# Formation energy, mean nearest-neighbour distance and minimum direct gap of crystals that contain hafnium

The table lists formation energy, mean nearest-neighbour distance and minimum direct gap for 9 crystals that contain hafnium. All values are calculated with WC in SIESTA 5.4.2.

| crystal | formation energy (eV/atom) | mean nearest-neighbour distance (Å) | minimum direct gap (eV) |
|---|---|---|---|
| HfZn2SiO6 (R3) | -2.4727 | 1.8663 | 3.505 |
| HfWO5 (Pmm2) | -2.6569 | 1.8938 | 0.194 |
| ZrHf2TiO8 (I-42m) | -3.5260 | 1.9777 | 3.434 |
| Hf2TiSnO8 (I-42m) | -2.9731 | 1.9808 | 1.882 |
| ZrHfO4 (I-4m2) | -3.6046 | 2.0613 | 4.163 |
| ZrHfO4 (P-4m2) | -3.6475 | 2.0758 | 4.234 |
| HfPbO3 (Amm2) | -2.7006 | 2.1218 | 2.660 |
| BaSr2Hf3O9 (Cmmm) | -3.6529 | 2.2162 | 3.825 |
| HfSe2 (P2_1/c) | -1.2696 | 2.6553 | 0.944 |

On the whole, the higher the formation energy, the smaller the minimum direct gap. For HfZn2SiO6 the formation energy is higher than for Hf2TiSnO8 (-2.4727 eV/atom, -2.9731 eV/atom), but the minimum direct gap is larger (3.505 eV, 1.882 eV). For HfWO5 and HfPbO3, formation energy is nearly equal at -2.6569 eV/atom and -2.7006 eV/atom, yet minimum direct gap is 0.194 eV and 2.660 eV.